Data brief: longitudinal speed of sound, bulk modulus, mean nearest-neighbour distance and formation energy of crystals of space group F-43m

The longitudinal speed of sound, bulk modulus, mean nearest-neighbour distance and formation energy of 12 crystals of space group F-43m were computed at the MACE-MPA-0 level with MACE. The table below gives the results.

```
crystal     longitudinal speed of sound (km/s)  bulk modulus (GPa)  mean nearest-neighbour distance (Å)  formation energy (eV/atom)
Li2InCu                                    4.0                  43                                 2.75                     -0.2200
MgSc4ZnS8                                  6.1                  71                                 2.47                     -1.6929
ZrSiO4                                     7.6                  99                                 1.69                     -3.0620
TiSiO4                                     8.7                 105                                 1.66                     -3.0440
HfSiO4                                     6.5                 107                                 1.68                     -3.1898
Ga4CdSnO8                                  5.0                 126                                 2.07                     -1.7072
Mn2FeGe                                    5.3                 138                                 2.49                     -0.0955
TiAlNiCu                                   6.1                 150                                 2.58                     -0.4707
BaTaAlPbO6                                 5.8                 163                                 2.15                     -2.7555
ScTaZnRe                                   4.6                 171                                 2.77                     -0.1723
ZnCoRuGe                                   5.4                 190                                 2.56                     -0.1456
BeCoNiGe                                   6.0                 199                                 2.39                     -0.2897
```

In general, the longitudinal speed of sound was lower where the formation energy was higher. Mn2FeGe (formation energy -0.0955 eV/atom, longitudinal speed of sound 5.3 km/s) and Li2InCu (formation energy -0.2200 eV/atom, longitudinal speed of sound 4.0 km/s) did not fit: the crystal with the higher formation energy had the higher longitudinal speed of sound. Likewise, BeCoNiGe showed the higher formation energy (-0.2897 eV/atom, compared with -1.7072 eV/atom for Ga4CdSnO8), while its longitudinal speed of sound was higher (6.0 km/s, compared with 5.0 km/s). TiSiO4 had the highest longitudinal speed of sound, at 8.7 km/s, and Li2InCu the lowest, at 4.0 km/s. The 3 crystals that contain silicon had a mean longitudinal speed of sound of 7.6 km/s. The others had a mean of 5.4 km/s.

Some of the crystals here exist only on paper, and the calculations did not indicate which of them can be made.